For 7 films with (11-20) faces, the band gap, electron affinity and ionisation energy were calculated with HSE06@PBE, using GPAW 26.7.0, and are collected in the table below. The geometry of each crystal was taken from a previous relaxation with PBE.

\begin{tabular}{lrrrrr}
\hline
crystal & crystal structure & film & band gap (eV) & electron affinity (eV) & ionisation energy (eV) \\
\hline
GaInN2(11-20) & R3m & 10.2 Å & 1.4 & 4.7 & 6.058 \\
Al3Sb2As(11-20) & P3m1 & 8.6 Å & 1.4 & 3.9 & 5.318 \\
GaAlSb2(11-20) & R3m & 13.2 Å & 1.2 & 3.8 & 4.931 \\
Al2AsP(11-20) & P3m1 & 4.0 Å & 2.9 & 3.4 & 6.278 \\
SnPbO2(11-20) & R3m & 5.7 Å & 1.7 & 3.1 & 4.862 \\
BN(11-20) & wurtzite & 10.2 Å & 5.5 & 2.1 & 7.606 \\
CsNaCl2(11-20) & R-3m & 4.4 Å & 5.7 & 1.2 & 6.928 \\
\hline
\end{tabular}

The electron affinity mostly runs against the band gap: crystals with a larger band gap generally show a smaller electron affinity. Compare GaInN2(11-20) with GaAlSb2(11-20): the band gap is larger for GaInN2(11-20) (1.4 eV) than for GaAlSb2(11-20) (1.2 eV), while the electron affinity of GaInN2(11-20) (4.7 eV) is larger than that of GaAlSb2(11-20) (3.8 eV). This is an exception to the tendency. Of the crystals in the table, GaInN2(11-20) has the largest electron affinity (4.7 eV) and CsNaCl2(11-20) has the smallest electron affinity (1.2 eV).